### Crystals of space group Pmm2: lattice parameter a and net spin moment per atom

This table covers 6 crystals of space group Pmm2. For each crystal it gives the lattice parameter a and net spin moment per atom. The values come from calculations with LDA, run in CP2K.

| crystal | a (Å) | net moment per atom (μB) |
|---|---|---|
| CaMgMn2Bi4 | 4.384 | 0.002 |
| VCuSeS | 3.802 | 0.500 |
| Cr2AsIBr2 | 3.651 | 1.000 |
| Cr2SbIBr2 | 3.564 | 1.099 |
| Cr2PIBr2 | 3.606 | 1.000 |
| NaTiSeS | 3.881 | 0.239 |

Where the lattice parameter a is larger, the net spin moment per atom is usually smaller. The mean net spin moment per atom is 1.033 μB for the 3 crystals that contain bromine. It is 0.247 μB for all other crystals.